## Cobalt-doped crystals: distance to the site's neighbours and change in volume per atom

The table below lists 9 cobalt-doped crystals. For each crystal it gives the distance to the site's neighbours and change in volume per atom. All values were calculated with MACE-MPA-0 in MACE.

| crystal | crystal structure | defect | mean distance to neighbours (Å) | change in volume (%) |
|---|---|---|---|---|
| ZnO | zinc blende | Co-doped, cell of 32 atoms | 2.00 | -0.104 |
| PdPt3Si4 | Pm | Co-doped, cell of 32 atoms | 2.59 | -1.179 |
| CrWSi4 | C2/m | Co-doped, cell of 36 atoms | 2.57 | -0.157 |
| LaNi2As2 | P4/nmm | Co-doped, cell of 30 atoms | 2.44 | -0.059 |
| LaCu2Si2 | I4/mmm | Co-doped, cell of 25 atoms | 2.35 | -0.773 |
| YCuO2 | R-3m | Co-doped, cell of 28 atoms | 1.82 | 0.071 |
| GeTe | R3m | Co-doped, cell of 32 atoms | 2.93 | -2.037 |
| Al4NiPt3 | R3 | Co-doped, cell of 32 atoms | 2.56 | -0.173 |
| MnFeNi5Pt | Immm | Co-doped, cell of 32 atoms | 2.51 | -1.564 |

Now compare the distance to the site's neighbours with the change in volume per atom. Crystals with a larger distance to the site's neighbours mostly have a smaller change in volume per atom. This is a tendency, not a strict rule. Not every crystal follows this trend. Compare Co-doped CrWSi4 with Co-doped LaCu2Si2. Co-doped CrWSi4 has the larger distance to the site's neighbours of the two, 2.57 Å against 2.35 Å. Yet its change in volume per atom is larger, -0.157 % against -0.773 %. The distance to the site's neighbours hardly differs between Co-doped PdPt3Si4 (2.59 Å) and Co-doped CrWSi4 (2.57 Å). The change in volume per atom differs clearly: -1.179 % for Co-doped PdPt3Si4, -0.157 % for Co-doped CrWSi4. The distance to the site's neighbours is largest for Co-doped GeTe. Its value is 2.93 Å. The distance to the site's neighbours is smallest for Co-doped YCuO2. Its value is 1.82 Å.